The table lists 9 films that contain tellurium together with their electron affinity, minimum direct gap and ionisation energy. All values were calculated with LDA in SIESTA 5.4.2. The crystal structures were relaxed beforehand with PBE.

\begin{tabular}{lrrrrr}
\hline
crystal & crystal structure & film & electron affinity (eV) & minimum direct gap (eV) & ionisation energy (eV) \\
\hline
AuGe2SbTe5(11-20) & P3m1 & 4.2 Å & 4.25 & 0.4 & 4.52 \\
Pb6Te2SeS3(110) & P2/m & 11.5 Å & 4.33 & 0.4 & 4.78 \\
SnPbTeSe(11-20) & R3m & 8.9 Å & 3.98 & 0.9 & 4.79 \\
ZnHg2Te2Se(100) & I-4m2 & 6.7 Å & 4.33 & 1.0 & 5.34 \\
HgTe(10-10) & P3\_221 & 11.0 Å & 4.34 & 1.0 & 5.36 \\
Zn2Hg3Te3Se2(11-20) & R3m & 6.7 Å & 4.17 & 1.2 & 5.40 \\
InAuTe2(11-20) & P3m1 & 4.6 Å & 3.92 & 1.7 & 5.41 \\
ZnCd4Te5(100) & Imm2 & 9.2 Å & 3.96 & 1.5 & 5.43 \\
ZnTe(11-20) & wurtzite & 8.7 Å & 3.51 & 2.1 & 5.61 \\
\hline
\end{tabular}

Of all the crystals, HgTe(10-10) has the largest electron affinity, with 4.34 eV. At the other end stands ZnTe(11-20), with 3.51 eV. A tendency appears when we sort by the minimum direct gap. As the minimum direct gap becomes larger, the electron affinity mostly becomes smaller. HgTe(10-10) and AuGe2SbTe5(11-20) run against this tendency. Although HgTe(10-10) has the larger minimum direct gap (1.0 eV, compared with 0.4 eV for AuGe2SbTe5(11-20)), its electron affinity of 4.34 eV is larger than the 4.25 eV of AuGe2SbTe5(11-20). The mean electron affinity depends on the group. It is 4.28 eV for the 3 crystals that contain mercury. It is 3.99 eV for those that do not.